Volume per atom and net spin moment per atom of crystals of space group P4/mmm

For 11 crystals of space group P4/mmm, volume per atom and net spin moment per atom were computed at the PBEsol level with GPAW, as listed below.

| crystal | volume per atom (Å³) | net moment per atom (μB) |
|---|---|---|
| MgMn3Cd2Te6 | 24.74 | 1.165 |
| LaMnGa2 | 18.87 | 0.784 |
| Ti2CrAl12Mo | 15.00 | 0.097 |
| TaVP2 | 15.00 | 0.226 |
| Mn2AlAu | 14.64 | 0.000 |
| NiAg2Rh | 14.32 | 0.254 |
| TaNbFe6 | 12.03 | 0.725 |
| SrFeCO2 | 11.50 | 0.338 |
| CaFeO2 | 11.41 | 0.715 |
| FeCo3 | 10.73 | 1.826 |
| TiCo6AgC2 | 10.46 | 0.149 |

Net spin moment per atom and volume per atom look unrelated across these entries. MgMn3Cd2Te6 has the largest volume per atom in the table, 24.74 Å³, and TiCo6AgC2 the smallest, 10.46 Å³.